Listed: 12 point defects in crystals that contain sulfur, with their maximum gap near the Fermi level, distance to the site's neighbours and change in volume per atom from rVV10 calculations in the unnamed plane-wave code.

| crystal | crystal structure | defect | max. gap near the Fermi level (eV) | mean distance to neighbours (Å) | change in volume (%) |
|---|---|---|---|---|---|
| As2S3 | P2_1/c | Br-doped, cell of 40 atoms | 1.1 | 2.821 | -0.07 |
| Sn2SeS | Pmn2_1 | Cl-doped, cell of 32 atoms | 0.6 | 2.961 | -0.04 |
| AsS2 | P2_1 | 2.08% Te | 1.0 | 2.672 | 0.92 |
| WMo3S8 | Imm2 | Sb-doped, cell of 24 atoms | 0.3 | 2.574 | 4.07 |
| WMoS4 | Cm | P-doped, cell of 36 atoms | 0.7 | 2.459 | -0.57 |
| SnS | Pnma | Cl-doped, +2.4% biaxial strain in the (100) plane, cell of 32 atoms | 1.0 | 2.972 | 0.28 |
| PtS2 | CdI2 type | In-doped, cell of 27 atoms | 0.3 | 2.627 | 1.04 |
| Mo2TeSeS2 | P3m1 | 11.1% I | 0.2 | 2.810 | -0.10 |
| HfS2 | CdI2 type | Se-doped, cell of 27 atoms | 1.0 | 2.702 | 0.91 |
| GeSb2Te3S | R3m | Bi-doped, cell of 28 atoms | 0.3 | 3.036 | 1.93 |
| Mo2SBr2 | Cmcm | Cl-doped, cell of 30 atoms | 1.0 | 2.566 | -0.60 |
| SnPbSeS | Pmc2_1 | 12.5% Sb | 0.5 | 3.021 | -0.56 |

- In this table, change in volume per atom and distance to the site's neighbours show no clear relation.
- Mean distance to the site's neighbours: 2.985 Å for the 3 crystals that contain tin, 2.696 Å for the rest.
- Bi-doped GeSb2Te3S has the largest distance to the site's neighbours in the table, 3.036 Å, and P-doped WMoS4 the smallest, 2.459 Å.